Here we list 6 crystals that contain silicon together with their minimum optical phonon frequency and volume per atom. The values are results of PET-OMAD-S calculations that we run in UPET.

| crystal | structure | min. optical phonon at Γ (cm⁻¹) | volume per atom (Å³) |
|---|---|---|---|
| LaIrSi3 | I4mm | 102.5 | 17.7 |
| LaAlSi | I4_1md | 95.5 | 22.3 |
| TaSi2Ge2C | Cm | 62.5 | 16.8 |
| Pt2SiSn | Pmc2_1 | 11.6 | 17.4 |
| NbSi5Ge3C3 | P3m1 | -40.2 | 15.5 |
| NbSiN2 | I4_1/amd | -418.5 | 9.5 |

Crystals with a higher minimum optical phonon frequency mostly have a larger volume per atom as well. The tendency does not hold for LaIrSi3 and LaAlSi. With 102.5 cm⁻¹ against 95.5 cm⁻¹, LaIrSi3 has the higher minimum optical phonon frequency, yet its volume per atom (17.7 Å³) is smaller than that of LaAlSi (22.3 Å³).

If a row shows a negative frequency, read it as an imaginary one. It means the structure does not hold in this form.